### Formation energy and effective electron mass of crystals that contain barium, calculated

The table gives formation energy and effective electron mass of 15 crystals that contain barium. These are calculated values, obtained with LDA in SIESTA. The calculations do not give the mean atomic mass. The formula fixes it.

| crystal | formation energy (eV/atom) | mean atomic mass (u) | electron mass (mₑ) |
|---|---|---|---|
| BaCa3Zr4O12 (P-42m) | -3.720 | 41 | 0.926 |
| BaCaZr2O6 (I-42m) | -3.772 | 46 | 0.997 |
| BaSr3F8 (Pm-3m) | -4.358 | 46 | 0.499 |
| BaCaScTaO6 (F-43m) | -3.666 | 50 | 0.513 |
| Ba4Zr3PbO12 (Im-3m) | -3.363 | 61 | 0.364 |
| Ba2HfGeO6 (P4/mmm) | -3.220 | 62 | 0.303 |
| Ba3Sn2O7 (I4/mmm) | -2.726 | 63 | 0.359 |
| BaZrSnPbO6 (Pmm2) | -2.756 | 65 | 0.447 |
| Ba2ZrPbO6 (P4/mmm) | -2.931 | 67 | 0.199 |
| Ba2BiSbO6 (R-3) | -2.388 | 70 | 0.362 |
| Ba4ZrPb3O12 (Im-3m) | -2.473 | 73 | 0.221 |
| Ba3Ta2PbO9 (P-3m1) | -3.195 | 75 | 1.262 |
| BaSrBrN (P2/m) | -1.777 | 80 | 0.532 |
| Ba3SeS2 (P-3m1) | -2.345 | 93 | 0.381 |
| BaSrTl4O4 (P2/m) | -1.714 | 111 | 0.253 |

The formation energy of BaSrTl4O4 is the highest in the set (-1.714 eV/atom). The formation energy of BaSr3F8 is the lowest (-4.358 eV/atom). Crystals with a higher mean atomic mass mostly have a higher formation energy as well. An exception: Ba3Ta2PbO9 has a higher mean atomic mass than Ba3Sn2O7 (75 u, 63 u), but a lower formation energy (-3.195 eV/atom, -2.726 eV/atom). For crystals that contain calcium (3 of them), the average formation energy is -3.719 eV/atom. For the others it is -2.770 eV/atom.